# The bulk modulus and minimum direct gap of crystals of space group P-43m from calculation

All values in the table were calculated with PBEsol in Quantum ESPRESSO 7.5 and give the bulk modulus and minimum direct gap of 16 crystals of space group P-43m.

| crystal | bulk modulus (GPa) | minimum direct gap (eV) |
|---|---|---|
| Al4Sb3As | 58 | 0.9 |
| Al3InSb4 | 51 | 0.9 |
| In3BP4 | 82 | 1.0 |
| Au4BrN | 78 | 1.0 |
| MgZn3O4 | 139 | 1.3 |
| Al3InAs4 | 68 | 1.3 |
| Mg3HgSe4 | 48 | 1.3 |
| Al3InP4 | 82 | 1.6 |
| Be3CdTe4 | 55 | 1.7 |
| NbCu3Se4 | 42 | 1.8 |
| Na3CaBiSe4 | 34 | 2.0 |
| Mg3ZnSe4 | 52 | 2.1 |
| Rb4TiSe4 | 15 | 2.3 |
| Na3CaYSe4 | 36 | 2.7 |
| Na3LiCl4 | 19 | 4.9 |
| LiGaF4 | 45 | 5.6 |

A higher bulk modulus mostly goes with a smaller minimum direct gap. One exception is Al3InP4, whose bulk modulus (82 GPa) is higher than that of Al3InSb4 (51 GPa) while its minimum direct gap (1.6 eV) is larger than that of Al3InSb4 (0.9 eV). For Al3InP4 82 GPa, Al3InAs4 68 GPa, Al3InSb4 51 GPa, where only one element changes down a group, each step decreases the bulk modulus.